This table collects GLLB-SC results for the band gaps of 10 crystals that contain gallium. I performed the calculations with GPAW 26.7.0. All structures were relaxed with PBEsol prior to the calculations reported here. I list the mean atomic mass for reference. It follows from the chemical formula rather than from the calculations.

```
crystal       structure  band gap (eV)  mean atomic mass (u)
Ga5InAs6             Cm           0.60                 76.08
Ga2SeS           Pmn2_1           2.35                 62.62
Ga2InP3            Imm2           2.29                 57.86
Al4Ga4AsP7         P3m1           1.98                 42.41
GaN         zinc blende           3.00                 41.87
Al3GaP4              Cm           2.74                 34.32
GaAlN2             R-3m           4.29                 31.18
ScAl2GaN4          P3m1           5.08                 28.08
GaBN2               R3m           4.79                 27.14
GaAl3N4              Pm           5.46                 25.84
```

Crystals with a higher mean atomic mass tend to have a smaller band gap. An exception: Ga2SeS has a higher mean atomic mass than Al4Ga4AsP7 (62.62 u against 42.41 u), yet its band gap of 2.35 eV is larger than the 1.98 eV of Al4Ga4AsP7.